## Minimum direct gap, mean nearest-neighbour distance and effective electron mass for a set of crystals that contain tantalum

The table below lists the minimum direct gap, mean nearest-neighbour distance and effective electron mass of 12 crystals that contain tantalum, calculated with LAK in VASP.

| crystal | structure | minimum direct gap (eV) | mean nearest-neighbour distance (Å) | electron mass (mₑ) |
|---|---|---|---|---|
| TaRuBi | half-Heusler | 1.0 | 2.7506 | 0.16 |
| SrTaSbO6 | F-43m | 3.9 | 2.0617 | 0.37 |
| KTaO3 | cubic perovskite | 3.5 | 2.1726 | 0.44 |
| Li2TaNbO6 | Fm-3m | 2.6 | 2.1412 | 0.45 |
| Cs2TaNbO6 | Fm-3m | 2.0 | 2.2469 | 0.47 |
| Ta2O5 | Pmmn | 3.8 | 1.8978 | 0.54 |
| TaPb2BiO6 | R-3 | 2.5 | 2.1706 | 0.62 |
| TaPO5 | C2/c | 4.3 | 1.6436 | 0.91 |
| LiTaCu2Se4 | P-42m | 2.1 | 2.4760 | 0.98 |
| TaSn2BiO6 | R-3 | 2.4 | 2.1134 | 1.06 |
| LiTaCu2S4 | P-42m | 2.5 | 2.3511 | 1.08 |
| LuTaO4 | P2/c | 5.1 | 1.9774 | 2.23 |

The smallest effective electron mass belongs to TaRuBi, at 0.16 mₑ. The largest belongs to LuTaO4, at 2.23 mₑ. The effective electron mass does not follow the mean nearest-neighbour distance in any obvious pattern here.